In UPET, with PET-OMat-S, the volume per atom, formation energy and density were calculated for 12 crystals of space group R3m, and the table reports the results. Mean atomic masses in the table follow directly from the formulas and are not results of the calculations.

```
crystal	volume per atom (Å³)	mean atomic mass (u)	formation energy (eV/atom)	density (g/cm³)
Zn6CdTe4Se3	27.8	89.4	-0.534	5.3
Hf4SeS7	23.6	84.8	-1.549	6.0
Ga3B2Sb5	25.0	84.0	0.220	5.6
SiSn	27.8	73.4	0.215	4.4
Ga7As6P	23.4	69.2	-0.339	4.9
Co2NiCu	11.0	60.0	0.038	9.0
Al2In3AsP4	24.6	59.7	-0.349	4.0
CoIrRu2Si8	14.8	56.5	-0.371	6.4
Si2Ge3	22.3	54.8	0.019	4.1
Co3Si2SeS	13.2	49.1	-0.206	6.2
Y2Sc4InN7	12.6	40.8	-1.558	5.4
Si12GeSn	21.6	37.7	0.057	2.9
```

The mean atomic mass and the volume per atom tend to rise together: crystals with a higher mean atomic mass mostly show a larger volume per atom. With a mean atomic mass of 60.0 u, Co2NiCu exceeds Si12GeSn (37.7 u) in this respect, yet the volume per atom of Co2NiCu, 11.0 Å³, is smaller than that of Si12GeSn, 21.6 Å³. With a mean atomic mass of 60.0 u for Co2NiCu and 59.7 u for Al2In3AsP4, the two are almost alike in this respect, while their volumes per atom of 11.0 Å³ and 24.6 Å³ differ clearly.